Work function, net spin moment per atom and density of states near the Fermi level of films that contain nickel

This update covers 6 films that contain nickel, with the work function, net spin moment per atom and density of states near the Fermi level of each calculated with r2SCAN in VASP. For the geometry, we relied on structures relaxed earlier with PBE.

| crystal | crystal structure | film | work function (eV) | net moment per atom (μB) | DOS within 0.2 eV of the Fermi level (states/eV per atom) |
|---|---|---|---|---|---|
| MnFeNi2(100) | I-4m2 | 5.3 Å | 4.40 | 2.099 | 0.785 |
| Ni3Pd(111) | Cu3Au type | 6.3 Å | 4.74 | 0.799 | 0.925 |
| Ni2Pd(10-10) | CdI2 type | 11.4 Å | 4.71 | 0.625 | 0.954 |
| Co2NiIr(100) | – | 10 Å, Co at the surface | 4.68 | 1.342 | 0.971 |
| Ni3Pd2(100) | C2/m | 3.7 Å | 4.73 | 0.716 | 0.991 |
| FeNi2(100) | I4/mmm | 5.0 Å | 4.35 | 1.499 | 1.116 |

On the whole, the net spin moment per atom goes down as the work function goes up, although some crystals may not fit the trend. Compare Ni3Pd(111) with Ni2Pd(10-10). The work function is larger for Ni3Pd(111) (4.74 eV against 4.71 eV), but the net spin moment per atom of Ni3Pd(111) is larger (0.799 μB against 0.625 μB). Averaged over the 3 crystals that contain palladium, the work function is 4.73 eV. The other crystals average 4.48 eV. Of the crystals in the table, Ni3Pd(111) has the largest work function, at 4.74 eV, and FeNi2(100) the smallest, at 4.35 eV.